**Electron affinity and minimum direct gap across films with (0001) faces that contain oxygen**

The table below lists electron affinity and minimum direct gap for 10 films with (0001) faces that contain oxygen. These are calculated values, obtained with LDA using GPAW 26.7.0. Before these calculations, the structures had been relaxed with a different method, PBEsol.

```
crystal        crystal structure                     film  electron affinity (eV)  minimum direct gap (eV)
GeO2(0001)                P3_121                    5.7 Å                    6.37                    2.103
In2O3(0001)                    –  10 Å, In at the surface                    5.64                    1.403
SiO2(0001)                P3_221                    9.1 Å                    4.59                    3.848
Ga2O3(0001)                 R-3c                    9.0 Å                    4.38                    2.948
Al2O3(0001)               P3_121                    8.3 Å                    3.89                    3.586
Al5InO9(0001)                  –  13 Å, In at the surface                    2.81                    2.026
Al5GaO9(0001)                  –  13 Å, Ga at the surface                    2.62                    4.018
Y2O3(0001)                 P-3m1                   11.6 Å                    2.56                    4.250
YIn3O6(0001)                   –   10 Å, Y at the surface                    2.33                    2.055
ScAl5O9(0001)                  –  13 Å, Sc at the surface                    1.24                    2.032
```

The largest electron affinity in the table belongs to GeO2(0001) (6.37 eV), and the smallest to ScAl5O9(0001) (1.24 eV). Comparing the minimum direct gap with the electron affinity across the table, no obvious trend shows up. Splitting the table helps here: the 4 crystals that contain aluminium average 2.64 eV in electron affinity, the others 4.31 eV.